**Distance to the site's neighbours and substitution energy of point defects in crystals that contain calcium**

The table below lists the distance to the site's neighbours and substitution energy of 6 point defects in crystals that contain calcium, calculated with SevenNet-l3i5+D3(BJ) in SevenNet 0.13.0.

| crystal | crystal structure | defect | mean distance to neighbours (Å) | substitution energy (eV) |
|---|---|---|---|---|
| Ca3BN3 | P4/mmm | Si-doped, cell of 28 atoms | 1.867 | 4.78 |
| Ca3GeO | Pm-3m | Cl-doped, cell of 40 atoms | 2.535 | 4.04 |
| Ca3PbO | Pm-3m | N-doped, cell of 35 atoms | 2.381 | 3.49 |
| CaCl2 | R-3m | S-doped, cell of 48 atoms | 2.668 | 2.60 |
| CaP | P-62m | Sn-doped, cell of 36 atoms | 2.449 | 1.59 |
| CaHF | half-Heusler | Y-doped, cell of 24 atoms | 2.278 | 0.05 |

I don't see a clear connection between the substitution energy and the distance to the site's neighbours in these results. S-doped CaCl2 has the largest distance to the site's neighbours in the table, 2.668 Å, and Si-doped Ca3BN3 the smallest, 1.867 Å.